**A comparison of band gaps across crystals of space group R3m**

For this report I calculated the band gaps of 10 crystals of space group R3m, using PBEsol in PySCF, and the results are gathered in the table below. The geometries come from an earlier relaxation with PBE. It should be said that the mean atomic mass is taken from the formula and is not an output of the calculations.

```
crystal     band gap (eV)  mean atomic mass (u)
HfTiPb2O6           2.552                    74
BaTiO3              2.522                    47
KNbO3               2.345                    36
Zn2SeS              1.135                    60
CdZnS2              1.078                    60
Cs2InTlCl6          0.520                    80
Cd2SeS              0.446                    84
AlInAs2             0.299                    73
Sn4Te3S5            0.000                    85
Hg2SeS              0.000                   128
```

Going down the group in the series Zn2SeS 1.135 eV, Cd2SeS 0.446 eV, Hg2SeS 0.000 eV, the band gap goes down at every step. The data suggest that the mean atomic mass tends to decrease as the band gap increases, even if not every crystal follows this. HfTiPb2O6 and Zn2SeS are a case where the tendency fails, since HfTiPb2O6 has the larger band gap (2.552 eV compared with 1.135 eV) but a mean atomic mass that is higher (74 u compared with 60 u). Measured band gaps are usually larger than those calculated with PBEsol.